**Calculated values: density of states near the Fermi level and lattice parameter a of crystals of space group Pnnm that contain carbon**

For 8 crystals of space group Pnnm that contain carbon, the table gives the density of states near the Fermi level and lattice parameter a as calculated with PBEsol in VASP.

| crystal | DOS within 0.2 eV of the Fermi level (states/eV per atom) | a (Å) |
|---|---|---|
| Fe2C | 0.82 | 4.25 |
| Mo2C | 0.56 | 4.68 |
| W2C | 0.50 | 4.68 |
| Ta2C | 0.29 | 4.89 |
| Ti2CN | 0.45 | 5.07 |
| Hf2CN | 0.32 | 5.45 |
| Zr2CN | 0.38 | 5.51 |
| SnC | 0.10 | 5.87 |

The lattice parameter a ranges from 4.25 Å for Fe2C to 5.87 Å for SnC. A larger lattice parameter a mostly goes with a lower density of states near the Fermi level.

Against this tendency, Zr2CN has a larger lattice parameter a than Ta2C (5.51 Å and 4.89 Å) and still a higher density of states near the Fermi level (0.38 states/eV per atom and 0.29 states/eV per atom). The lattice parameter a does not follow one direction along Ti2CN 5.07 Å, Zr2CN 5.51 Å, Hf2CN 5.45 Å, in which one element moves down its group.